# Calculated effective electron mass and volume per atom of crystals of space group C2/m

The table lists the effective electron mass and volume per atom of 11 crystals of space group C2/m, as calculated with r2SCAN in the unnamed code.

```json
[
  {"crystal": "Sc2Ge3Te3Se3", "electron mass (mₑ)": 0.61, "volume per atom (Å³)": 25.9},
  {"crystal": "Al2InCu3O6", "electron mass (mₑ)": 0.61, "volume per atom (Å³)": 11.1},
  {"crystal": "Mg2CdHg3O6", "electron mass (mₑ)": 0.44, "volume per atom (Å³)": 14.3},
  {"crystal": "GdGaO3", "electron mass (mₑ)": 0.38, "volume per atom (Å³)": 12.8},
  {"crystal": "Mg2SiGeO6", "electron mass (mₑ)": 0.38, "volume per atom (Å³)": 8.6},
  {"crystal": "GdGa3O6", "electron mass (mₑ)": 0.32, "volume per atom (Å³)": 12.5},
  {"crystal": "YSc4AlN6", "electron mass (mₑ)": 0.29, "volume per atom (Å³)": 11.5},
  {"crystal": "Ga2O3", "electron mass (mₑ)": 0.26, "volume per atom (Å³)": 10.5},
  {"crystal": "Sn2Te5", "electron mass (mₑ)": 0.19, "volume per atom (Å³)": 36.8},
  {"crystal": "AlIn2N3", "electron mass (mₑ)": 0.17, "volume per atom (Å³)": 11.4},
  {"crystal": "YGa4N5", "electron mass (mₑ)": 0.17, "volume per atom (Å³)": 10.6}
]
```

In this table, effective electron mass and volume per atom do not appear to be related in any clear way. The 3 crystals that contain nitrogen have a mean effective electron mass of 0.21 mₑ, the others one of 0.40 mₑ.